# A table of work function and density of states near the Fermi level for films with (100) faces

For 8 films with (100) faces, the table gives the work function and density of states near the Fermi level. These are calculated values, obtained with LDA in Quantum ESPRESSO 7.5. Before these calculations, all structures had been relaxed with PBEsol.

| crystal | crystal structure | film | work function (eV) | DOS within 0.2 eV of the Fermi level (states/eV per atom) |
|---|---|---|---|---|
| RuPbO4(100) | P-42_1m | 7.1 Å | 5.612 | 0.410 |
| CuAu(100) | Pmmn | 7.0 Å | 5.159 | 0.280 |
| CoNiSi4(100) | P4/nmm | 5.6 Å | 5.115 | 0.472 |
| Nb2Te3(100) | C2/m | 18.6 Å | 4.764 | 0.575 |
| Al4CuRh(100) | I422 | 12.0 Å | 4.426 | 0.447 |
| Ga5Bi2Sb3(100) | – | 14 Å, Bi at the surface | 4.422 | 0.446 |
| TaNbCN(100) | Pmm2 | 7.8 Å | 4.231 | 0.490 |
| LaTiSi2(100) | Pmn2_1 | 9.3 Å | 3.442 | 0.772 |

The density of states near the Fermi level and the work function tend to move in opposite directions, so a higher density of states near the Fermi level usually comes with a smaller work function. One exception is CoNiSi4(100), with a density of states near the Fermi level of 0.472 states/eV per atom and a work function of 5.115 eV, compared with Ga5Bi2Sb3(100), with a density of states near the Fermi level of 0.446 states/eV per atom and a work function of 4.422 eV. Its density of states near the Fermi level is higher, but its work function is larger. The density of states near the Fermi level spans from 0.280 states/eV per atom for CuAu(100) to 0.772 states/eV per atom for LaTiSi2(100).